Listed below are 8 crystals that contain ruthenium with their elastic constant C11, shear modulus, Poisson's ratio and transverse speed of sound. All values were computed with PBEsol using the unnamed code.

```
crystal            C11 (GPa)  shear modulus (GPa)  Poisson's ratio  transverse speed of sound (km/s)
TaRu (P4/mmm)            413                 78.0             0.37                               2.3
ZrTaNbRu3 (P4mm)         363                 71.3             0.36                               2.5
Ta2RuW (P4/mmm)          433                108.0             0.32                               2.5
Al3Ru3W2 (P-6m2)         336                 72.4             0.36                               2.6
TiCuRu2 (P4/mmm)         379                 82.7             0.34                               2.9
Nb3AlRu2 (P4/mmm)        354                 74.2             0.33                               2.9
CaRu2O6 (P-31m)          229                 43.2             0.32                               2.9
CuRu5 (P-6m2)            556                152.7             0.28                               3.6
```

Crystals with a higher transverse speed of sound tend to have a lower Poisson's ratio. Counter to this, TiCuRu2 combines a higher transverse speed of sound than Ta2RuW (2.9 km/s against 2.5 km/s) with a higher Poisson's ratio (0.34 against 0.32).